### Maximum atomic spin moment and degree of spin polarisation near the Fermi level of crystals of space group I4/mmm

Listed here are 15 crystals of space group I4/mmm together with their maximum atomic spin moment and degree of spin polarisation near the Fermi level, which were obtained from r2SCAN calculations in VASP 6.6.1. Before these calculations, the structures had been relaxed with PBEsol. The column of mean atomic masses is derived from the formulas rather than computed.

| crystal | mean atomic mass (u) | max. spin moment of an atom (μB) | degree of spin polarisation (%) |
|---|---|---|---|
| Sm2SbO2 | 91 | 5.0 | 88.86 |
| LaCo2As2 | 81 | 1.0 | 1.02 |
| CeGa2Ni2 | 79 | 0.8 | 11.01 |
| Hf2VN3 | 75 | 2.0 | 36.03 |
| ZrFe2Ge2 | 70 | 2.5 | 42.81 |
| Ce2CuS4 | 67 | 0.8 | 90.62 |
| Hf2Nb2CrN5 | 66 | 3.0 | 13.96 |
| CoCu8 | 63 | 1.8 | 9.98 |
| LaMn2Si2 | 61 | 2.3 | 38.48 |
| CoNi2Cu2 | 61 | 1.9 | 67.93 |
| GdC2 | 60 | 6.8 | 10.09 |
| FeCo8 | 59 | 2.8 | 64.07 |
| La2FeO4 | 57 | 3.2 | 52.47 |
| AlNi7 | 55 | 0.7 | 60.41 |
| CdFe4P4S | 49 | 2.2 | 33.24 |

With 90.62 %, Ce2CuS4 shows the highest degree of spin polarisation near the Fermi level in the table, while the lowest degree of spin polarisation near the Fermi level, 1.02 %, belongs to LaCo2As2. Within this set, the mean atomic mass does not follow the degree of spin polarisation near the Fermi level in any obvious way. A similar degree of spin polarisation near the Fermi level does not guarantee a similar mean atomic mass: Sm2SbO2 and Ce2CuS4 have 88.86 % and 90.62 %, respectively, but 91 u and 67 u.